### The net spin moment per atom and band gap of single layers

We calculated the net spin moment per atom and band gap of 18 single layers. The calculations used WC and were run in GPAW. The structures used here were relaxed with PBEsol before these calculations were made.

```
crystal     net moment per atom (μB)  band gap (eV)
MnCdCl4                         0.83            2.1
MnCdBrCl3                       0.83            2.0
MnCdBr2Cl2                      0.83            2.0
MnCdBr4                         0.83            1.8
CrBr3                           0.75            1.6
MnBi2S4                         0.71            0.8
CrBrO                           1.00            0.5
HfVSe2S2                        0.18            0.0
VSnS4                           0.11            0.0
FePS3                           0.60            0.0
NiO                             0.50            0.0
ZrVSe2S2                        0.17            0.0
MnPS3                           0.95            0.0
NiPS3                           0.35            0.0
Hf2VSe6                         0.13            0.0
VBrO                            0.67            0.0
VSnSe2S2                        0.11            0.0
ZrVTe2Se2                       0.22            0.0
```

As a tendency, the net spin moment per atom is larger in crystals whose band gap is larger. MnBi2S4 and MnPS3 break the tendency. With 0.8 eV, MnBi2S4 has a larger band gap than MnPS3, which has 0.0 eV. Yet the net spin moment per atom of MnBi2S4, 0.71 μB, is smaller than that of MnPS3, 0.95 μB. The 5 crystals that contain selenium have a mean net spin moment per atom of 0.16 μB. The others have a mean of 0.69 μB.